For 15 crystals of four elements, we calculated the formation energy, volume per atom and bulk modulus with PBEsol, using CP2K. The results are collected in the table below. The mean atomic mass is listed for reference and follows from the formula, not from any calculation.

\begin{tabular}{lrrrrr}
\hline
crystal & structure & mean atomic mass (u) & formation energy (eV/atom) & volume per atom (Å³) & bulk modulus (GPa) \\
\hline
AlGaIn2Sb4 & P3m1 & 102 & -0.07 & 32.60 & 45.3 \\
In4Sb2AsP & Pm & 101 & -0.12 & 31.22 & 48.8 \\
AlInSbP & P3m1 & 74 & -0.13 & 27.62 & 53.4 \\
GePbTeSe & P4/mmm & 122 & -0.20 & 28.82 & 50.0 \\
In2Ni3PBr & R3m & 74 & -0.27 & 16.54 & 85.7 \\
GeSnTeS & R3m & 88 & -0.30 & 26.08 & 42.8 \\
Al2InAsP2 & I-4m2 & 51 & -0.40 & 23.23 & 72.7 \\
SrAlSiH & P3m1 & 36 & -0.46 & 18.62 & 54.7 \\
AlCd2AuSe4 & I-42m & 96 & -0.49 & 26.41 & 59.2 \\
AlBAsN & R3m & 32 & -0.60 & 12.58 & 145.3 \\
Al2CuAuS4 & I-4 & 55 & -0.74 & 19.33 & 88.1 \\
Al2GaInS6 & P-3m1 & 43 & -0.77 & 19.81 & 85.2 \\
YAlGa2N4 & P-42m & 39 & -0.94 & 12.80 & 157.6 \\
Zn2GeSnO6 & R3 & 42 & -1.50 & 10.91 & 157.7 \\
BaSr3Sb2O & I4mm & 94 & -1.61 & 31.92 & 38.4 \\
\hline
\end{tabular}

At the top of the range in bulk modulus sits Zn2GeSnO6 with 157.7 GPa, and at the bottom BaSr3Sb2O with 38.4 GPa. As a rule, the volume per atom tends to be smaller where the bulk modulus is higher. Compare GePbTeSe and GeSnTeS: GePbTeSe has a higher bulk modulus, 50.0 GPa against 42.8 GPa, and still its volume per atom of 28.82 Å³ is larger than the 26.08 Å³ of GeSnTeS. Comparing Al2InAsP2 with SrAlSiH gives another case of this kind. The bulk modulus is higher for Al2InAsP2, 72.7 GPa against 54.7 GPa for SrAlSiH, but the volume per atom of Al2InAsP2, at 23.23 Å³, is larger than the 18.62 Å³ found for SrAlSiH. The 4 crystals that contain antimony have a mean bulk modulus of 46.5 GPa, the others one of 90.8 GPa.